### Crystals of three elements and their calculated static permittivity, c-axis lattice thermal conductivity at 300 K and density

Listed here are 6 crystals of three elements with their static permittivity, c-axis lattice thermal conductivity at 300 K and density, calculated at the PBEsol level using VASP.

```json
[
  {"crystal": "SiGeO4", "structure": "I-4", "static relative permittivity": 4.54, "c-axis lattice thermal conductivity at 300 K (W/(m K))": 9.54, "density (g/cm³)": 2.947},
  {"crystal": "Al5As3P2", "structure": "R3m", "static relative permittivity": 11.12, "c-axis lattice thermal conductivity at 300 K (W/(m K))": 29.05, "density (g/cm³)": 3.195},
  {"crystal": "GaAlP2", "structure": "R3m", "static relative permittivity": 11.62, "c-axis lattice thermal conductivity at 300 K (W/(m K))": 39.95, "density (g/cm³)": 3.246},
  {"crystal": "HfTiO4", "structure": "I4_1/amd", "static relative permittivity": 23.74, "c-axis lattice thermal conductivity at 300 K (W/(m K))": 2.66, "density (g/cm³)": 6.714},
  {"crystal": "La2TeO2", "structure": "I4/mmm", "static relative permittivity": 21.43, "c-axis lattice thermal conductivity at 300 K (W/(m K))": 4.40, "density (g/cm³)": 6.731},
  {"crystal": "AgBO2", "structure": "I-42d", "static relative permittivity": 12.00, "c-axis lattice thermal conductivity at 300 K (W/(m K))": 7.44, "density (g/cm³)": 6.844}
]
```

Among these crystals, the static permittivity reaches its maximum of 23.74 for HfTiO4 and its minimum of 4.54 for SiGeO4. As a tendency, the static permittivity and the density rise together: the crystals whose static permittivity is higher are mostly those whose density is higher. HfTiO4 does not fit this tendency: its static permittivity is higher than that of AgBO2 (23.74 against 12.00), yet its density is lower (6.714 g/cm³ against 6.844 g/cm³).